### Computed net spin moments per atom for crystals of three elements

The table below lists the net spin moments per atom of 6 crystals of three elements, calculated at the TPSS level with VASP. Prior to these calculations, all structures were relaxed with PBE+D3(BJ). The mean atomic mass requires no calculation, as it is fixed by the chemical formula.

```
crystal          net moment per atom (μB)  mean atomic mass (u)
MnBi2Te4 (R-3m)                     0.714                 140.5
GdBrO (P4/nmm)                      2.333                  84.4
NbVSe4 (P-6m2)                      0.170                  76.6
TiTeS (P-6m2)                       0.042                  69.2
Nb3MoS8 (P-6m2)                     0.001                  52.6
NbVO4 (P-6m2)                       0.034                  34.6
```

The mean atomic mass and the net spin moment per atom tend to increase together, so that crystals whose mean atomic mass is higher mostly show a larger net spin moment per atom. Not all pairs follow the trend. For MnBi2Te4, the mean atomic mass is higher than for GdBrO (140.5 u against 84.4 u), while the net spin moment per atom of MnBi2Te4 (0.714 μB) is smaller than that of GdBrO (2.333 μB). A mean net spin moment per atom of 0.068 μB is found for the 3 crystals that contain niobium, against 1.030 μB for the remaining crystals. Among the crystals in the table, GdBrO has the largest net spin moment per atom (2.333 μB), whereas Nb3MoS8 has the smallest (0.001 μB).